Each of the 7 crystals of the CsCl type in this table has its elastic constant C33, linear thermal expansion coefficient at 300 K and lattice parameter a given, calculated with PBEsol in VASP.

```
crystal  C33 (GPa)  linear thermal expansion at 300 K (×10⁻⁶/K)  a (Å)
AlRu        402.48                                         7.86  2.976
ScRh        236.65                                         8.70  3.187
ZrOs        353.06                                         5.63  3.248
InPd        157.50                                        17.07  3.249
YCu         132.71                                        12.88  3.424
YMg          96.90                                        14.09  3.757
BaCd         51.49                                        19.29  4.147
```

The lattice parameter a ranges from 2.976 Å for AlRu up to 4.147 Å for BaCd. Crystals with a larger lattice parameter a mostly have a lower elastic constant C33. Compare ZrOs and ScRh. The lattice parameter a of ZrOs is larger, 3.248 Å against 3.187 Å, but its elastic constant C33 is higher: 353.06 GPa against 236.65 GPa. Same lattice parameter a within a small margin, 3.248 Å for ZrOs and 3.249 Å for InPd, but a clear gap in elastic constant C33: 353.06 GPa and 157.50 GPa.